Runs with rSCAN in GPAW give the lattice parameter a and formation energy of 8 crystals with the Heusler structure shown below. The calculations do not produce the mean atomic mass. The formula determines it.

```json
[
  {"crystal": "TaNbW2", "mean atomic mass (u)": 160.38, "a (Å)": 6.450, "formation energy (eV/atom)": -0.06},
  {"crystal": "TiTaW2", "mean atomic mass (u)": 149.12, "a (Å)": 6.395, "formation energy (eV/atom)": 0.00},
  {"crystal": "TaW2Mo", "mean atomic mass (u)": 161.15, "a (Å)": 6.381, "formation energy (eV/atom)": -0.07},
  {"crystal": "TiNbRu2", "mean atomic mass (u)": 85.73, "a (Å)": 6.227, "formation energy (eV/atom)": -0.52},
  {"crystal": "NbIrRu2", "mean atomic mass (u)": 121.82, "a (Å)": 6.206, "formation energy (eV/atom)": 0.14},
  {"crystal": "CuRh2Sn", "mean atomic mass (u)": 97.02, "a (Å)": 6.171, "formation energy (eV/atom)": -0.37},
  {"crystal": "NiRh2Sn", "mean atomic mass (u)": 95.81, "a (Å)": 6.153, "formation energy (eV/atom)": -0.26},
  {"crystal": "NbAlRu2", "mean atomic mass (u)": 80.51, "a (Å)": 6.152, "formation energy (eV/atom)": -0.73}
]
```

The lattice parameter a is largest for TaNbW2, at 6.450 Å, and smallest for NbAlRu2, at 6.152 Å. A higher mean atomic mass mostly goes with a larger lattice parameter a. Compare CuRh2Sn with TiNbRu2: the mean atomic mass of CuRh2Sn is higher at 97.02 u (against 85.73 u), but its lattice parameter a of 6.171 Å is smaller than the 6.227 Å of TiNbRu2. Splitting the table gives a mean lattice parameter a of 6.409 Å for the 3 crystals that contain tantalum and 6.182 Å for the rest.